# Distance to the site's neighbours, change in volume per atom and maximum atomic spin moment of point defects in crystals that contain indium

We calculated the distance to the site's neighbours, change in volume per atom and maximum atomic spin moment of 8 point defects in crystals that contain indium with r2SCAN, using VASP. The table collects the results.

| crystal | crystal structure | defect | mean distance to neighbours (Å) | change in volume (%) | max. spin moment of an atom (μB) |
|---|---|---|---|---|---|
| InAs | zinc blende | 6.25% Mn | 2.507 | -1.310 | 4.11 |
| InN | wurtzite | Co-doped, cell of 36 atoms | 1.973 | -1.703 | 2.81 |
| InSb | Cmc2_1 | 25% Ti, +3.6% biaxial strain in the (11-20) plane | 2.821 | -2.329 | 1.06 |
| Al2In2Sb3As | Pmm2 | 25% Ti | 2.734 | -1.042 | 0.93 |
| Sr2In2O5 | Ima2 | P-doped, cell of 36 atoms | 2.492 | 2.739 | 0.37 |
| Al3InN4 | Pm | 6.25% C | 2.025 | 0.746 | 0.31 |
| YScAlInN4 | Cm | C-doped, cell of 32 atoms | 2.342 | 1.421 | 0.30 |
| GaInO3 | P6_3/mmc | Cd-doped, cell of 30 atoms | 2.143 | 3.146 | 0.21 |

- The maximum atomic spin moment ranges from 0.21 μB for Cd-doped GaInO3 up to 4.11 μB for InAs with 6.25% Mn.
- Crystals with a larger change in volume per atom mostly have a smaller maximum atomic spin moment.
- InSb with 25% Ti and InAs with 6.25% Mn are one counterexample. The change in volume per atom of InAs with 6.25% Mn (-1.310 %) is larger than that of InSb with 25% Ti (-2.329 %), but the maximum atomic spin moment of InAs with 6.25% Mn (4.11 μB) is larger than that of InSb with 25% Ti (1.06 μB).